## Crystals that contain iodine: maximum zone-centre phonon frequency without LO shift and band gap

Calculations with PBEsol in GPAW give the maximum zone-centre phonon frequency without LO shift and band gap shown here. The set holds 20 crystals that contain iodine.

| crystal | structure | max. phonon at Γ, no LO shift (cm⁻¹) | band gap (eV) |
|---|---|---|---|
| Cs2SnI4Br2 | Imm2 | 186.23 | 0.211 |
| BaIBr | half-Heusler | 94.98 | 3.999 |
| CaCdAsI | P-6m2 | 230.57 | 0.000 |
| NaI | rock salt | 117.70 | 3.620 |
| Zn2PI | P3m1 | 353.21 | 0.747 |
| YTi2S4I | P4/mmm | 385.42 | 0.000 |
| Cs3I2Br | P4/mmm | 88.06 | 3.795 |
| FePI | Pmn2_1 | 397.05 | 0.336 |
| RbTl2BiI6 | Fm-3m | 134.43 | 2.464 |
| CuAgI2 | P3m1 | 144.98 | 1.008 |
| KBaI2Br | P4/mmm | 160.58 | 3.213 |
| Tl2SiI5Br | I4mm | 331.19 | 0.000 |
| Ag2IBr | R3m | 138.52 | 0.881 |
| TlI | CsCl type | 31.61 | 1.299 |
| Cs2SiI5Br | I4mm | 316.23 | 0.160 |
| CsGeI2Br | P4/mmm | 65.55 | 0.240 |
| RbI | CsCl type | 63.05 | 3.431 |
| CsRbSnI6 | F-43m | 159.82 | 0.000 |
| SrCaSbI | P4/mmm | 168.54 | 0.000 |
| CuAsPI | Pmm2 | 299.68 | 0.000 |

KBaI2Br and CsRbSnI6 have nearly the same maximum zone-centre phonon frequency without LO shift, 160.58 cm⁻¹ and 159.82 cm⁻¹. Their band gap differs clearly: 3.213 eV against 0.000 eV. There is a tendency here. Crystals with a higher maximum zone-centre phonon frequency without LO shift mostly show a smaller band gap. Zn2PI goes against this. Its maximum zone-centre phonon frequency without LO shift is higher than that of CsRbSnI6, 353.21 cm⁻¹ against 159.82 cm⁻¹. Yet its band gap is larger: 0.747 eV against 0.000 eV. With PBEsol, calculated band gaps tend to be smaller than measured values. Calculations of this kind do not show whether all of these crystals can be made. Some exist only on paper.